Listed below are the mean nearest-neighbour distance, shear modulus, Debye temperature and density of 10 crystals that contain nickel, as calculated with SevenNet-0 in SevenNet 0.13.0.

| crystal | structure | mean nearest-neighbour distance (Å) | shear modulus (GPa) | elastic Debye temperature (K) | density (g/cm³) |
|---|---|---|---|---|---|
| Co2NiPt | I4/mmm | 2.5735 | 53.1 | 299.1 | 12.7 |
| Fe2NiPt | Pmmm | 2.5014 | 61.4 | 321.1 | 12.4 |
| Ni3Sn2Bi2 | Cm | 2.6424 | 18.2 | 168.3 | 10.0 |
| Fe2Ni5Rh | Pmmm | 2.4911 | 56.7 | 369.1 | 9.2 |
| CoNiCu2 | Imm2 | 2.4940 | 54.7 | 367.7 | 9.0 |
| MnCo2Ni | Pmm2 | 2.4546 | 53.4 | 370.6 | 8.8 |
| NiPtRu2Si4 | Pm | 2.4172 | 53.3 | 348.4 | 8.6 |
| CoNiSn2 | Pmma | 2.5857 | 32.5 | 253.6 | 8.5 |
| NiSb3 | Im-3 | 2.5850 | 15.7 | 171.8 | 7.2 |
| Al5Ni3Cu2 | C2/m | 2.4158 | 37.4 | 370.2 | 5.5 |

The highest Debye temperature in the table is found for MnCo2Ni (370.6 K), and the lowest Debye temperature for Ni3Sn2Bi2 (168.3 K). An inverse relation between mean nearest-neighbour distance and Debye temperature is seen: the crystals with a larger mean nearest-neighbour distance mostly show a lower Debye temperature. The tendency does not hold for Fe2Ni5Rh and NiPtRu2Si4. With a mean nearest-neighbour distance of 2.4911 Å, Fe2Ni5Rh exceeds NiPtRu2Si4 (2.4172 Å), but its Debye temperature, 369.1 K, is higher than that of NiPtRu2Si4, 348.4 K. A similar mean nearest-neighbour distance does not imply a similar Debye temperature, as shown by CoNiSn2 (2.5857 Å, 253.6 K) and NiSb3 (2.5850 Å, 171.8 K).